**Calculated volumes per atom of crystals of space group R3**

We start with 8 crystals of space group R3. Their volumes per atom were calculated with PBE in GPAW 26.7.0, and the table shows the results. Do not mistake the mean atomic mass for a computed property, because it comes straight from the formula of each crystal.

```
crystal	volume per atom (Å³)	mean atomic mass (u)
Mg2TiGeO6	10.328	26.5
Mg2ZrGeO6	10.893	30.8
Mg2HfGeO6	10.915	39.6
Mn2FeSnO6	11.103	38.0
Sc2AlInO6	11.379	32.8
AlFeBiAsO6	12.780	46.3
LuTaPb2O6	15.677	86.6
In8AsP7	24.378	75.6
```

As a rule, though not without exceptions, the crystals whose volume per atom is larger also have a higher mean atomic mass. Sc2AlInO6 and Mg2HfGeO6 are an example that does not fit. Although the volume per atom of Sc2AlInO6 is larger (11.379 Å³, versus 10.915 Å³ for Mg2HfGeO6), its mean atomic mass is lower (32.8 u, versus 39.6 u). The volume per atom ranges from 10.328 Å³ for Mg2TiGeO6 up to 24.378 Å³ for In8AsP7.

The densities here are likely slightly too low, because PBE usually gives volumes slightly larger than measured. Calculations of this kind do not tell us whether all of these crystals can actually be made, and some of them exist only on paper.